Computed density of states near the Fermi level, work function and mean nearest-neighbour distance in films that contain tantalum

The table below lists the density of states near the Fermi level, work function and mean nearest-neighbour distance of 12 films that contain tantalum. I calculated all values with PBE in GPAW.

| crystal | crystal structure | film | DOS within 0.2 eV of the Fermi level (states/eV per atom) | work function (eV) | mean nearest-neighbour distance (Å) |
|---|---|---|---|---|---|
| TiTa2(001) | – | 10 Å, Ti at the surface | 1.389 | 3.264 | 2.81 |
| TaVP2(100) | Imm2 | 4.9 Å | 1.131 | 4.643 | 2.38 |
| Ta2Co(101) | I4/mcm | 9.7 Å | 1.089 | 4.285 | 2.52 |
| TaW(010) | Cmmm | 9.3 Å | 0.821 | 4.759 | 2.75 |
| Ta2NbTe6(010) | Cm | 5.4 Å | 0.695 | 5.099 | 2.69 |
| Ta2VC3(001) | Immm | 9.3 Å | 0.543 | 3.885 | 2.12 |
| Ta2Ga3(100) | P4/m | 16.0 Å | 0.506 | 4.194 | 2.70 |
| TaN(10-10) | NiAs type | 7.6 Å | 0.487 | 4.350 | 2.18 |
| Ti2Ta3C5(001) | – | 11 Å, Ti at the surface | 0.401 | 3.920 | 2.16 |
| Ta3Nb2C5(001) | – | 11 Å, Nb at the surface | 0.337 | 3.579 | 2.19 |
| Hf2TaNbC4(010) | C2/m | 8.1 Å | 0.281 | 3.668 | 2.18 |
| Ti2TaC3(010) | Immm | 8.8 Å | 0.231 | 3.939 | 2.13 |

A higher density of states near the Fermi level tends to come with a larger mean nearest-neighbour distance here, although the pattern is not strict. Not every pair fits. The mean nearest-neighbour distance of Ta2VC3(001) is smaller than that of Ta3Nb2C5(001) (2.12 Å against 2.19 Å), although the density of states near the Fermi level of Ta2VC3(001) is higher (0.543 states/eV per atom against 0.337 states/eV per atom). The largest mean nearest-neighbour distance in the table belongs to TiTa2(001) (2.81 Å), the smallest to Ta2VC3(001) (2.12 Å).